# Computed effective hole mass and effective electron mass of selected crystals that contain sulfur

Calculations were carried out with Elk at the LDA level for 8 crystals that contain sulfur. The effective hole mass and effective electron mass obtained are listed below. The crystal structures had been relaxed beforehand with PBE+D3(BJ). The column for the mean atomic mass is given by the formula and does not depend on the calculations.

| crystal | hole mass (mₑ) | electron mass (mₑ) | mean atomic mass (u) |
|---|---|---|---|
| Al2SeS (P-6m2) | 0.5 | 0.49 | 41.25 |
| SnS2 (CdI2 type) | 0.6 | 0.36 | 60.94 |
| WSeS (P6_3mc) | 0.7 | 0.46 | 98.29 |
| WMoSe2S2 (P-6m2) | 0.7 | 0.49 | 83.64 |
| WTeS (R3m) | 0.8 | 0.43 | 114.50 |
| WMoTeS3 (P3m1) | 0.9 | 0.55 | 83.93 |
| MoSeS (P-3m1) | 0.9 | 0.56 | 68.99 |
| Mo2TeSe2S (R3m) | 1.0 | 0.69 | 84.92 |

Among the crystals listed, the effective electron mass is largest for Mo2TeSe2S, at 0.69 mₑ, and smallest for SnS2, at 0.36 mₑ. Crystals with a larger effective hole mass tend to have a larger effective electron mass as well. WTeS goes against this: its effective hole mass is larger than that of Al2SeS (0.8 mₑ against 0.5 mₑ), yet its effective electron mass is smaller (0.43 mₑ against 0.49 mₑ). Averaged over the 4 crystals that contain molybdenum, the effective electron mass is 0.57 mₑ. For the remaining crystals, the average is 0.43 mₑ.